# Crystals of space group P-4m2 that contain sulfur: lattice parameter a and elastic constant C44

Here are 13 crystals of space group P-4m2 that contain sulfur with their lattice parameter a and elastic constant C44. The values come from MACE-MPA-0 calculations run in MACE.

```
crystal,a (Å),C44 (GPa)
Al2CS,3.4620,64.0
ZnBeS2,3.6316,59.0
Al3CuP2S2,3.8432,45.0
Ga3CuP2S2,3.8726,42.1
MgZnS2,3.9399,33.1
Zn2SeS,3.9518,40.6
TlCuS2,4.0231,17.7
Mg2SeS,4.1452,26.6
MgHgS2,4.1487,26.4
ZnHgTeS,4.2669,11.2
TiNbS4,4.2670,2.1
Cd2SeS,4.3109,20.9
CdHgTeS,4.4515,18.2
```

Of all the crystals here, TiNbS4 has the lowest elastic constant C44, 2.1 GPa, and Al2CS the highest, 64.0 GPa. On the whole, lattice parameter a goes down as elastic constant C44 goes up: where the elastic constant C44 is higher, the lattice parameter a tends to be smaller. Compare MgHgS2 and TlCuS2: MgHgS2 has an elastic constant C44 of 26.4 GPa and TlCuS2 one of 17.7 GPa, so MgHgS2 has the higher elastic constant C44. Its lattice parameter a is larger, though: 4.1487 Å for MgHgS2, 4.0231 Å for TlCuS2. The same thing happens with Cd2SeS and ZnHgTeS. With 20.9 GPa, Cd2SeS has the higher elastic constant C44 (against 11.2 GPa for ZnHgTeS), but its lattice parameter a is larger: 4.3109 Å against 4.2669 Å. Splitting the table: 3 crystals contain mercury, and their mean elastic constant C44 is 18.6 GPa, against 35.1 GPa for the remaining ones.

Not all of these crystals are necessarily makeable, and these calculations can't settle that. Some exist only on paper.